**Fermi velocity and mean nearest-neighbour distance calculated for crystals that contain lead**

The table lists the Fermi velocity and mean nearest-neighbour distance of 8 crystals that contain lead, as calculated with PBEsol in Quantum ESPRESSO.

```
crystal           mean Fermi velocity (×10⁵ m/s)  mean nearest-neighbour distance (Å)
NaPbO2 (P4/mmm)                             7.63                                 2.27
RuPbAsP (P3m1)                              5.26                                 2.42
Pb2HN (R-3m)                                8.12                                 2.54
SiPbSb2 (P3m1)                              6.95                                 2.77
YPd2Pb (Heusler)                            5.59                                 2.94
Hg2Pb (P6/mmm)                             11.03                                 3.08
PbAs (WC type)                              9.35                                 3.24
SnPb (R-3m)                                13.29                                 3.41
```

The Fermi velocity is mostly higher where the mean nearest-neighbour distance is larger. Against this trend, the Fermi velocity of YPd2Pb (5.59 ×10⁵ m/s) is lower than that of NaPbO2 (7.63 ×10⁵ m/s), even though the mean nearest-neighbour distance of YPd2Pb (2.94 Å) is larger than that of NaPbO2 (2.27 Å). Among the crystals listed, SnPb has the highest Fermi velocity, at 13.29 ×10⁵ m/s, and RuPbAsP the lowest, at 5.26 ×10⁵ m/s.